Point defects in crystals that contain chromium: change in volume per atom, distance to the site's neighbours and density of states near the Fermi level

Below you find the change in volume per atom, distance to the site's neighbours and density of states near the Fermi level of 8 point defects in crystals that contain chromium. None of these values were measured. They were calculated with PBE in Quantum ESPRESSO 7.5.

| crystal | crystal structure | defect | change in volume (%) | mean distance to neighbours (Å) | DOS within 0.4 eV of the Fermi level (states/eV per atom) |
|---|---|---|---|---|---|
| Cr3Si | Pm-3n | 12.5% As | 0.60 | 2.5508 | 0.73 |
| TaCr2 | cubic Laves | 25% Ti | -0.85 | 2.8899 | 0.83 |
| Cr3Ge | Pm-3n | 16.7% V | 1.67 | 2.6817 | 0.71 |
| NbCrN | P4/nmm | 12.5% Cu, −1.2% biaxial strain in the (001) plane | 0.58 | 2.2734 | 0.45 |
| CrMoB4 | R-3m | 12.5% P | 9.65 | 1.9266 | 0.47 |
| TaCrMoC3 | P3m1 | 25% V, +1% biaxial strain in the (0001) plane | -0.46 | 2.1728 | 0.52 |
| Cr4AlGaC2 | P-6m2 | 25% P | 4.66 | 2.3406 | 0.85 |
| CrMoN2 | P6_3/mmc | 25% Ti | -0.60 | 2.1363 | 0.61 |

The distance to the site's neighbours and the density of states near the Fermi level tend to move together. Where the distance to the site's neighbours is larger, the density of states near the Fermi level is usually higher too. A few crystals may not follow this. Be careful with this trend. For Cr3Ge with 16.7% V, the distance to the site's neighbours is 2.6817 Å and the density of states near the Fermi level is 0.71 states/eV per atom. For Cr4AlGaC2 with 25% P, the distance to the site's neighbours is 2.3406 Å and the density of states near the Fermi level is 0.85 states/eV per atom. Here the larger distance to the site's neighbours comes with a density of states near the Fermi level that is lower. Let us start with the density of states near the Fermi level. Cr4AlGaC2 with 25% P has the highest density of states near the Fermi level in the table, at 0.85 states/eV per atom. NbCrN with 12.5% Cu has the lowest, at 0.45 states/eV per atom.